Point defects in crystals that contain nitrogen: outward shift of the neighbours, maximum shift of a host atom and density of states near the Fermi level

We run r2SCAN calculations in VASP 6.6.1 on 19 point defects in crystals that contain nitrogen and collect their outward shift of the neighbours, maximum shift of a host atom and density of states near the Fermi level in the table below.

<table>
<tr><th>crystal</th><th>crystal structure</th><th>defect</th><th>mean outward shift of neighbours (Å)</th><th>max. shift of a host atom (Å)</th><th>DOS within 0.4 eV of the Fermi level (states/eV per atom)</th></tr>
<tr><td>Al4Ga2As3N3</td><td>P3m1</td><td>As-on-N antisite (next to 4 Al), cell of 36 atoms</td><td>0.40</td><td>0.488</td><td>0.061</td></tr>
<tr><td>Al2InPN2</td><td>P3m1</td><td>P vacancy, cell of 23 atoms</td><td>-0.11</td><td>0.200</td><td>0.118</td></tr>
<tr><td>HfMoN2</td><td>P-6m2</td><td>N vacancy (next to 3 Hf and 3 Mo), cell of 31 atoms</td><td>-0.12</td><td>0.200</td><td>0.363</td></tr>
<tr><td>TaNbN2</td><td>Cm</td><td>Nb vacancy (site 1 of 2), cell of 23 atoms</td><td>0.13</td><td>0.155</td><td>0.188</td></tr>
<tr><td>Ti5CN4</td><td>C2/m</td><td>Ti vacancy (next to 1 C and 5 N), cell of 29 atoms</td><td>0.08</td><td>0.116</td><td>0.292</td></tr>
<tr><td>HfTi2CN2</td><td>P3m1</td><td>Hf vacancy, cell of 23 atoms</td><td>0.08</td><td>0.110</td><td>0.251</td></tr>
<tr><td>HfN</td><td>NiAs type</td><td>Hf vacancy, cell of 35 atoms</td><td>0.10</td><td>0.108</td><td>0.230</td></tr>
<tr><td>Ti4CN3</td><td>Cmmm</td><td>Ti vacancy (next to 1 C and 5 N), cell of 31 atoms</td><td>0.08</td><td>0.096</td><td>0.303</td></tr>
<tr><td>ZrHf3C2N2</td><td>I4/mmm</td><td>Zr vacancy, cell of 31 atoms</td><td>0.09</td><td>0.095</td><td>0.169</td></tr>
<tr><td>HfTi3C2N2</td><td>Pmmm</td><td>Hf vacancy, cell of 31 atoms</td><td>0.04</td><td>0.094</td><td>0.252</td></tr>
<tr><td>Hf4C3N</td><td>Pm-3m</td><td>C vacancy, cell of 31 atoms</td><td>0.08</td><td>0.088</td><td>0.180</td></tr>
<tr><td>Ti8CN3</td><td>P-4m2</td><td>N vacancy (site 2 of 2), cell of 23 atoms</td><td>0.03</td><td>0.082</td><td>0.651</td></tr>
<tr><td>ZrTi4N5</td><td>C2/m</td><td>Zr-on-Ti antisite (site 1 of 2), cell of 30 atoms</td><td>0.06</td><td>0.064</td><td>0.399</td></tr>
<tr><td>Zr2Ti3N5</td><td>C2/m</td><td>Ti-on-Zr antisite, cell of 30 atoms</td><td>-0.05</td><td>0.061</td><td>0.408</td></tr>
<tr><td>ZrTi3N4</td><td>Pm-3m</td><td>Zr-on-Ti antisite, cell of 32 atoms</td><td>0.05</td><td>0.051</td><td>0.397</td></tr>
<tr><td>Hf3TiN4</td><td>Pm-3m</td><td>Ti-on-Hf antisite, cell of 32 atoms</td><td>-0.01</td><td>0.051</td><td>0.361</td></tr>
<tr><td>WMoN</td><td>I-4m2</td><td>Mo-on-W antisite, cell of 30 atoms</td><td>0.01</td><td>0.050</td><td>0.585</td></tr>
<tr><td>ZrHf3N4</td><td>P4/mmm</td><td>Zr-on-Hf antisite (site 2 of 2), cell of 32 atoms</td><td>0.04</td><td>0.044</td><td>0.307</td></tr>
<tr><td>Nb3MoN4</td><td>P-6m2</td><td>Mo-on-Nb antisite (site 2 of 2), cell of 32 atoms</td><td>-0.02</td><td>0.021</td><td>0.370</td></tr>
</table>

Maximum shift of a host atom and density of states near the Fermi level tend to pull in opposite directions here: a larger maximum shift of a host atom usually comes with a lower density of states near the Fermi level. The N vacancy in HfMoN2 breaks this: its maximum shift of a host atom is 0.200 Å against 0.088 Å for the C vacancy in Hf4C3N, so it has the larger maximum shift of a host atom, yet its density of states near the Fermi level of 0.363 states/eV per atom is higher than the 0.180 states/eV per atom of the C vacancy in Hf4C3N.